Calculations with optB86b-vdW in VASP give the formation energy and mean nearest-neighbour distance of the 8 crystals of space group P3m1 listed below.

| crystal | formation energy (eV/atom) | mean nearest-neighbour distance (Å) |
|---|---|---|
| Ta2NbCN2 | -1.03 | 2.22 |
| Cd2HgSeS2 | -0.49 | 2.58 |
| Al6SbAs3P2 | -0.45 | 2.45 |
| Ga6SbAs3P2 | -0.26 | 2.44 |
| InAgAuPd | -0.10 | 2.79 |
| GaIn2Sb2P | -0.08 | 2.63 |
| Nb2Cu3Ag | 0.22 | 2.68 |
| Ta2Cu3Ag | 0.23 | 2.69 |

The formation energy and the mean nearest-neighbour distance tend to rise together: a higher formation energy usually comes with a larger mean nearest-neighbour distance. The tendency does not hold for Ga6SbAs3P2 and Cd2HgSeS2. The formation energy of Ga6SbAs3P2 is higher (-0.26 eV/atom against -0.49 eV/atom), but its mean nearest-neighbour distance is smaller (2.44 Å against 2.58 Å). A mean formation energy of 0.12 eV/atom holds for the 3 crystals that contain silver, against -0.46 eV/atom for the rest. The highest formation energy belongs to Ta2Cu3Ag (0.23 eV/atom), the lowest formation energy to Ta2NbCN2 (-1.03 eV/atom).